## Band gap, formation energy, effective electron mass and maximum zone-centre phonon frequency without LO shift across crystals that contain zinc

Below are band gap, formation energy, effective electron mass and maximum zone-centre phonon frequency without LO shift of 12 crystals that contain zinc. None of the values is measured. They were computed in VASP 6.6.1 with PBEsol.

```
crystal      structure  band gap (eV)  formation energy (eV/atom)  electron mass (mₑ)  max. phonon at Γ, no LO shift (cm⁻¹)
SrZnF4          P4/mmm           3.94                     -2.9775                 0.5                                   422
CaZn3O4           R-3m           1.56                     -1.7622                 0.2                                   538
Na2ZnSnO4         C2/m           1.65                     -1.7066                 0.3                                   563
MgZn2S3          I-4m2           2.39                     -1.0033                 0.2                                   385
Na2ZnSe2          Ibam           1.83                     -0.9087                 0.2                                   234
MgZn3Se4           R3m           1.38                     -0.7912                 0.1                                   317
Zn3CdSeS3           Pm           1.50                     -0.7178                 0.1                                   330
Zn4CdSe3S2       I-4m2           1.19                     -0.6812                 0.1                                   308
Zn2Cd2TeSe3       P3m1           0.45                     -0.5287                 0.1                                   224
Zn2TeSe         Pmn2_1           0.78                     -0.5075                 0.1                                   213
MgZn3Te4          P3m1           1.27                     -0.4881                 0.1                                   282
LiZnPTe4           I-4           0.38                     -0.1811                 0.7                                   353
```

At the top of the formation energy range is LiZnPTe4, with -0.1811 eV/atom. At the bottom is SrZnF4, with -2.9775 eV/atom. The band gap and the formation energy tend to move in opposite directions. Crystals with a larger band gap mostly have a lower formation energy. The trend fails for MgZn2S3 and CaZn3O4. By band gap, MgZn2S3 is ahead: 2.39 eV against 1.56 eV. By formation energy, the result is higher for MgZn2S3: -1.0033 eV/atom against -1.7622 eV/atom. MgZn3Te4 and Zn2Cd2TeSe3 form another exception. MgZn3Te4 has the larger band gap, at 1.27 eV against 0.45 eV. Yet its formation energy is higher, at -0.4881 eV/atom against -0.5287 eV/atom. Mean formation energy: -0.4263 eV/atom for the 4 crystals that contain tellurium, -1.3186 eV/atom for all others.